This table covers 15 iodine-doped crystals. For each of them it gives the substitution energy and change in volume per atom. The values come from PBE calculations run in the unnamed plane-wave code.

```
crystal      crystal structure                                                               defect  substitution energy (eV)  change in volume (%)
MnZn2Te3                  Imm2                                            I-doped, cell of 36 atoms                     0.743                  0.71
Te                      P3_221                                            I-doped, cell of 27 atoms                     0.215                  0.82
ScSe                    I4/mmm   I-doped, −1.6% biaxial strain in the (001) plane, cell of 32 atoms                     2.650                  0.97
MnCdTe2                   Cmmm                                            I-doped, cell of 32 atoms                    -0.460                  1.10
Cd2TeSe                    R3m  I-doped, −1.2% biaxial strain in the (0001) plane, cell of 28 atoms                     0.371                  1.26
Cs2BrCl                   R-3m                                            I-doped, cell of 28 atoms                     0.491                  1.41
La4Se3S                  Pm-3m                                            I-doped, cell of 32 atoms                     1.962                  1.84
AuGe2SbTe5                P3m1                                            I-doped, cell of 36 atoms                    -0.168                  1.94
Sn4TeSe2S5                  Cm                                            I-doped, cell of 24 atoms                    -0.057                  2.11
CdS                     P6_3mc                                            I-doped, cell of 48 atoms                     1.045                  2.46
CdHg2Te3                  P3m1                                            I-doped, cell of 24 atoms                     0.018                  2.64
Cd3Hg2Se2S3                R3m                                            I-doped, cell of 40 atoms                     0.590                  2.81
GeSb2Te4                   R3m                                            I-doped, cell of 28 atoms                     0.256                  2.93
GaCuSeS                     Cc  I-doped, +0.75% biaxial strain in the (001) plane, cell of 32 atoms                     1.883                  3.35
Ag2S                      Cmcm                                            I-doped, cell of 24 atoms                     1.038                  4.95
```

Sorting the crystals by change in volume per atom does not put them in any clear order of substitution energy.